# Calculation record: density of states near the Fermi level and work function of films with (111) faces

For 18 films with (111) faces, the density of states near the Fermi level and work function were calculated with PBE, using Quantum ESPRESSO 7.5, and are listed below. Before these calculations, all structures had been relaxed with PBEsol.

```
crystal       crystal structure                     film  DOS within 0.2 eV of the Fermi level (states/eV per atom)  work function (eV)
Ta(111)                     bcc                    4.7 Å                                                      0.977               3.715
TiPd3(111)           Cu3Au type                    8.9 Å                                                      0.449               4.973
MgZr6Sn(111)                  –  10 Å, Sn at the surface                                                      1.351               4.076
NiSi2(111)                    –  12 Å, Si at the surface                                                      0.303               4.549
Ir(111)                     fcc                    6.6 Å                                                      1.263               5.361
PdRu3(111)           Cu3Au type                   17.5 Å                                                      1.242               5.026
Al3Ag(111)           Cu3Au type                    7.0 Å                                                      0.375               4.126
La3Mg(111)                    –  12 Å, La at the surface                                                      1.436               3.126
ZnAg3(111)           Cu3Au type                   11.5 Å                                                      0.307               4.480
TaRu3(111)           Cu3Au type                    8.9 Å                                                      1.032               4.725
LaTl3(111)           Cu3Au type                   11.1 Å                                                      0.712               3.451
Ni3Au2(111)                   –  10 Å, Au at the surface                                                      1.198               4.985
In2Cu3(111)                   –  10 Å, In at the surface                                                      0.292               3.123
Rh2P(111)          antifluorite                   19.0 Å                                                      0.341               4.636
Pd2Ru(111)                    –  13 Å, Ru at the surface                                                      1.643               5.279
Au(111)                     fcc                   14.2 Å                                                      0.292               5.196
LaIn3(111)                    –   8 Å, In at the surface                                                      0.889               3.469
Ni2Cu3(111)                   –  10 Å, Ni at the surface                                                      0.974               5.133
```

In this set, the density of states near the Fermi level does not follow the work function in any clear way. For the 3 crystals that contain ruthenium, the mean density of states near the Fermi level is 1.306 states/eV per atom. The remaining entries average 0.744 states/eV per atom. For La3Mg(111) and In2Cu3(111), the work function nearly coincides (3.126 eV, 3.123 eV), while the density of states near the Fermi level separates them (1.436 states/eV per atom, 0.292 states/eV per atom).